# Computed values of surface energy, band gap and mean nearest-neighbour distance for films that contain gallium

The following table contains surface energy, band gap and mean nearest-neighbour distance for 14 films that contain gallium. The values were calculated with the unnamed plane-wave code at the r2SCAN level.

| crystal | crystal structure | film | surface energy (J/m²) | band gap (eV) | mean nearest-neighbour distance (Å) |
|---|---|---|---|---|---|
| GaAlN2(11-20) | R3m | 9.4 Å | 2.26 | 2.477 | 1.8588 |
| LuGaO3(001) | C2/m | 17.9 Å | 1.79 | 2.273 | 1.8991 |
| GaInO3(0001) | R-3 | 4.7 Å | 1.42 | 1.775 | 1.9871 |
| Ga2In2Te5S(010) | Cm | 8.3 Å | 0.26 | 1.639 | 2.5566 |
| Sc4AlGaN6(010) | C2/m | 9.2 Å | 2.74 | 1.401 | 2.0528 |
| AlGaBAs3(11-20) | P3m1 | 7.7 Å | 0.60 | 1.070 | 2.2392 |
| Al2GaIn3N6(010) | Cm | 5.0 Å | 1.79 | 0.818 | 1.8969 |
| Ga2GeTe(110) | I-42d | 12.6 Å | 0.61 | 0.817 | 2.5041 |
| GaIn2AsP2(010) | Cc | 6.2 Å | 0.72 | 0.789 | 2.4186 |
| Ga6Sb2AsP3(100) | C2 | 6.1 Å | 0.67 | 0.696 | 2.4038 |
| AlGaBi2(11-20) | P3m1 | 6.7 Å | 0.40 | 0.439 | 2.7384 |
| GaInSb2(010) | Cm | 11.4 Å | 0.32 | 0.000 | 2.8870 |
| Sc4GaPt3(11-20) | R-3m | 9.3 Å | 1.25 | 0.000 | 2.7263 |
| YGaPt2(10-10) | P6_3/mmc | 11.3 Å | 1.84 | 0.000 | 2.6415 |

Where the mean nearest-neighbour distance is larger, the band gap is, as a rule, smaller. Against this trend, the band gap of Ga2In2Te5S(010) (1.639 eV) is larger than that of Al2GaIn3N6(010) (0.818 eV), even though the mean nearest-neighbour distance of Ga2In2Te5S(010) (2.5566 Å) is larger than that of Al2GaIn3N6(010) (1.8969 Å). Ga2GeTe(110) and Ga6Sb2AsP3(100) also depart from the tendency. Although a larger mean nearest-neighbour distance is found for Ga2GeTe(110) (2.5041 Å against 2.4038 Å), its band gap is larger, with 0.817 eV against 0.696 eV for Ga6Sb2AsP3(100). The mean nearest-neighbour distance of LuGaO3(001) (1.8991 Å) is nearly the same as that of Al2GaIn3N6(010) (1.8969 Å), but the band gap differs clearly: 2.273 eV against 0.818 eV.